## Computed minimum optical phonon frequency and mean nearest-neighbour distance of crystals of space group R3m that contain sulfur

The values below were calculated, not measured. They cover minimum optical phonon frequency and mean nearest-neighbour distance for 9 crystals of space group R3m that contain sulfur and were obtained with r2SCAN in the unnamed plane-wave code. The mean atomic mass was not calculated but followed from the formula.

| crystal | min. optical phonon at Γ (cm⁻¹) | mean atomic mass (u) | mean nearest-neighbour distance (Å) |
|---|---|---|---|
| CuCSN | 119 | 30.4 | 1.4686 |
| AlCuSeS | 60 | 50.4 | 2.2659 |
| AgCSN | 51 | 41.5 | 1.5445 |
| ZnCdSeS | 47 | 72.2 | 2.4572 |
| Mg2Zn3SeS4 | 40 | 45.2 | 2.3743 |
| CdZnS2 | 34 | 60.5 | 2.4016 |
| CdHgTeS | 21 | 118.2 | 2.6232 |
| Hg5Se4S | 16 | 135.1 | 2.6428 |
| AuCSN | -89 | 63.8 | 1.5155 |

At the top of the range in minimum optical phonon frequency stood CuCSN with 119 cm⁻¹, and at the bottom AuCSN with -89 cm⁻¹. A tendency showed between mean atomic mass and minimum optical phonon frequency: as one rose, the other mostly fell. The comparison of ZnCdSeS with CdZnS2 ran the other way. With 72.2 u against 60.5 u, ZnCdSeS had the higher mean atomic mass, yet its minimum optical phonon frequency of 47 cm⁻¹ was higher than the 34 cm⁻¹ of CdZnS2. Phonon frequencies below zero in this table were imaginary frequencies written with a minus sign. They indicated that the structure, in the form computed, was not stable.